# Young's modulus, elastic constant C12, density and lattice parameter a of crystals of space group Pm-3 that contain nickel

Below are Young's modulus, elastic constant C12, density and lattice parameter a for 6 crystals of space group Pm-3 that contain nickel. The values come from PET-OMat-S calculations run in UPET.

```
crystal	Young's modulus (GPa)	C12 (GPa)	density (g/cm³)	a (Å)
CoNiMo6	242.94	153.80	9.9	4.876
ZnNiW6	231.34	151.30	16.6	4.968
Ti6ZnNi	129.40	62.83	5.5	4.997
Ta6ZnNi	211.88	88.43	14.9	5.133
Ta6AlNi	210.19	86.59	14.3	5.143
Nb6ZnNi	167.01	91.71	8.3	5.145
```

Mostly, the density is higher in crystals whose Young's modulus is higher. The tendency does not always hold. For CoNiMo6, the Young's modulus is higher than for Ta6ZnNi (242.94 GPa against 211.88 GPa), and still its density is lower (9.9 g/cm³ against 14.9 g/cm³). ZnNiW6 has the highest density in the table, 16.6 g/cm³. Ti6ZnNi has the lowest, 5.5 g/cm³.